**Computed band gap and interlayer binding energy for sheets that contain iodine**

Below are calculated values for 6 sheets that contain iodine. The table gives the band gap and interlayer binding energy, computed with PBE+D3(BJ) in Quantum ESPRESSO.

| crystal | form | band gap (eV) | binding energy of the two layers (J/m²) |
|---|---|---|---|
| CuI | turned 180°, I over a hollow | 1.8 | 0.32 |
| Al2GeI2 | turned 180°, I over Al | 0.0 | 0.27 |
| Zn2PI | turned 180°, I over P | 0.7 | 0.23 |
| MgI2 | parallel, I over a deeper I | 3.6 | 0.21 |
| CdI2 | parallel, I over Cd | 2.2 | 0.21 |
| PbI2 | turned 180°, I over I | 2.5 | 0.12 |

As a tendency, the band gap is smaller in crystals whose interlayer binding energy is higher. Compare CuI with Al2GeI2. The interlayer binding energy is 0.32 J/m² for CuI and 0.27 J/m² for Al2GeI2. The band gap is 1.8 eV for CuI and 0.0 eV for Al2GeI2, so it is larger for the crystal with the higher interlayer binding energy. Of all crystals in the table, CuI has the highest interlayer binding energy and PbI2 the lowest.